The table lists the band gaps of 8 crystals of space group P2/m, calculated with PW91 in SIESTA 5.4.2. The geometries used here come from relaxations with PBEsol. The mean atomic mass is fixed by the formula and is not an output of the calculations.

```
crystal     mean atomic mass (u)  band gap (eV)
SiGe3O8                       31            1.9
Ir2RuMoSi8                    67            0.0
MgBe5B4O12                    14            5.2
NaLiV2Se4                     56            0.0
MnFe3                         56            0.0
GaAlN2                        31            1.7
AlAgSb4O12                    45            0.0
Na3Cr3GeO8                    28            1.8
```

On the whole, the mean atomic mass is lower where the band gap is larger. The tendency does not hold for SiGe3O8 and Na3Cr3GeO8. Although SiGe3O8 has the larger band gap of the two (1.9 eV, 1.8 eV), its mean atomic mass of 31 u is higher than the 28 u of Na3Cr3GeO8. Splitting the table, the 4 crystals that contain oxygen average 2.2 eV in band gap, while the others average 0.4 eV.

Bear in mind that PW91 usually gives band gaps below the measured values. Not every crystal here need be one that can be made, since some exist only on paper, and the calculations do not settle this.